On the maximum zone-centre phonon frequency without LO shift and mean nearest-neighbour distance of crystals of two elements

For 14 crystals of two elements, the maximum zone-centre phonon frequency without LO shift and mean nearest-neighbour distance were calculated with PBEsol using VASP 6.6.1, and the results are given in the following table.

| crystal | structure | max. phonon at Γ, no LO shift (cm⁻¹) | mean nearest-neighbour distance (Å) |
|---|---|---|---|
| HfC | P6_3mc | 665.33 | 2.1773 |
| CaF2 | rutile | 429.19 | 2.2443 |
| TaSi | Cmmm | 397.07 | 2.5797 |
| Ta2Se5 | Pmmn | 344.78 | 2.3815 |
| Al3Co | P4/mmm | 318.70 | 2.5225 |
| AlCu3 | P4/mmm | 304.52 | 2.5649 |
| Al3Ag2 | P-3m1 | 299.39 | 2.5816 |
| HfCd2 | cubic Laves | 260.73 | 2.9361 |
| Co6Ir | R-3 | 251.44 | 2.4531 |
| Nb2Mo | CdI2 type | 210.84 | 2.7635 |
| SnSe2 | rutile | 204.21 | 2.6647 |
| InTe | I4/mcm | 183.04 | 3.0000 |
| ThAu | Cmcm | 133.63 | 2.9755 |
| Cd7Sb | P4/mmm | 118.98 | 3.0914 |

The table showed a tendency for the maximum zone-centre phonon frequency without LO shift to be lower in crystals where the mean nearest-neighbour distance was larger. Compared with Co6Ir, TaSi had a larger mean nearest-neighbour distance, 2.5797 Å against 2.4531 Å, and yet a higher maximum zone-centre phonon frequency without LO shift, 397.07 cm⁻¹ against 251.44 cm⁻¹, contrary to the tendency. The largest mean nearest-neighbour distance in the table was that of Cd7Sb (3.0914 Å), and the smallest was that of HfC (2.1773 Å).